All values in this table were calculated with PBE+D3(BJ), using CP2K. It covers the density of states near the Fermi level, density, formation energy and mean nearest-neighbour distance of 12 crystals of two elements.

| crystal | DOS within 0.2 eV of the Fermi level (states/eV per atom) | density (g/cm³) | formation energy (eV/atom) | mean nearest-neighbour distance (Å) |
|---|---|---|---|---|
| P5Cl2 (R-3m) | 0.3 | 2.971 | 0.051 | 2.44 |
| Li3Ag (P6_3/mmc) | 0.3 | 3.434 | −0.148 | 2.75 |
| BP (WC type) | 0.3 | 3.466 | 0.795 | 2.16 |
| Li3Ag (I4/mmm) | 0.4 | 3.475 | −0.156 | 2.76 |
| Al3Ag (C2/m) | 0.3 | 4.870 | 0.004 | 2.78 |
| LaBr2 (P6_3/mmc) | 1.3 | 5.035 | −2.029 | 3.04 |
| GaSb (rock salt) | 0.6 | 6.726 | 0.020 | 2.87 |
| InTe (rock salt) | 0.5 | 6.736 | −0.327 | 3.10 |
| Sn2N (I4_1/amd) | 0.4 | 7.412 | 0.419 | 2.33 |
| Sn2C (I4_1/amd) | 0.3 | 7.512 | 1.060 | 2.32 |
| InCd2 (I4/mmm) | 0.4 | 7.957 | 0.052 | 2.91 |
| In3Bi (Fm-3m) | 0.5 | 8.105 | 0.017 | 3.33 |

As a rule, where the mean nearest-neighbour distance was larger, the density of states near the Fermi level was higher too. The trend did not hold for Al3Ag compared with Sn2N. Although Al3Ag had the larger mean nearest-neighbour distance (2.78 Å versus 2.33 Å), its density of states near the Fermi level (0.3 states/eV per atom) was lower than that of Sn2N (0.4 states/eV per atom).